Crystals that contain selenium: calculated band gap, density and volume per atom

Gathered in the table are 16 crystals that contain selenium, together with their band gap, density and volume per atom as calculated with the unnamed code using r2SCAN.

| crystal | band gap (eV) | density (g/cm³) | volume per atom (Å³) |
|---|---|---|---|
| RbMg2AsSe (I-4m2) | 1.0 | 2.981 | 32.087 |
| MgZn4SeS4 (R3m) | 2.2 | 3.938 | 20.789 |
| BaSr3H6Se12N2 (P-6) | 0.2 | 4.217 | 22.672 |
| Al3CuAs2Se2 (P-4m2) | 1.4 | 4.221 | 22.242 |
| ZnAlSbSe (R3m) | 0.6 | 4.638 | 26.236 |
| ZnCd3SeS3 (Ima2) | 1.4 | 4.871 | 24.619 |
| MgCd3Se4 (P-43m) | 1.6 | 4.990 | 28.178 |
| AlGaAg2Se4 (I-4) | 1.3 | 5.271 | 24.740 |
| InCdAgSe3 (Cm) | 0.2 | 5.578 | 28.381 |
| GaAgSe2 (I-42d) | 0.8 | 5.600 | 24.873 |
| Cu2HgSiSe2S2 (Fmm2) | 0.5 | 5.756 | 20.836 |
| La4SeS3 (Pm-3m) | 0.0 | 5.769 | 26.294 |
| Sb2Te2Se (P2_1/m) | 0.5 | 5.856 | 32.761 |
| GaAgTeSe (P4/mmm) | 0.0 | 7.014 | 22.736 |
| CdPbSe2 (R-3m) | 0.6 | 7.614 | 26.036 |
| Hf2SiGeSe2 (P-4m2) | 0.0 | 9.211 | 18.497 |

The volume per atom spans the range from 18.497 Å³ for Hf2SiGeSe2 to 32.761 Å³ for Sb2Te2Se. No consistent connection between the band gap and the volume per atom emerges from these data.